For this table we took 15 crystals of space group P3m1 and ran PBE+D3(BJ) calculations in CP2K to get their density and lattice parameter a. Unlike the other columns, the mean atomic mass needed no calculation, since the formula fixed it.

```
crystal     mean atomic mass (u)  density (g/cm³)  a (Å)
AlGa2P2N                   40.40             3.90  3.656
GaIn2AsN2                  67.05             6.16  3.676
Cu2SeS                     59.53             5.54  3.810
LiBTe2                     68.24             5.02  3.839
Zn2SeS                     60.45             4.74  3.902
CdZnS2                     60.48             4.48  3.961
Al2Ga2SbP3                 51.01             3.79  3.963
Cu6Te2Se3S                 75.45             6.09  3.985
Cu2TeSe                    83.42             6.29  4.085
Al2InAsP4                  45.95             3.48  4.111
SiGe4Sn3                   84.34             5.14  4.245
HgCdSe2                   117.74             6.64  4.363
SiSn3                      96.05             5.07  4.445
GeSn3                     107.19             5.48  4.495
ZnCdHgTe3                 126.86             6.39  4.525
```

When we lined up density against mean atomic mass, the crystals with a higher density mostly had a higher mean atomic mass too, though not in every case. Take GaIn2AsN2 and SiSn3. GaIn2AsN2 had a higher density (6.16 g/cm³ vs. 5.07 g/cm³) but a lower mean atomic mass (67.05 u vs. 96.05 u), which went against the trend. We found that SiSn3 was less dense than GaIn2AsN2 even though its atoms were heavier. The reason was that they took up more room: 31.5 Å³ per atom against 18.1 Å³. The density alone did not settle the mean atomic mass. Cu2SeS at 5.54 g/cm³ and GeSn3 at 5.48 g/cm³ were close in density, yet their mean atomic masses were 59.53 u and 107.19 u.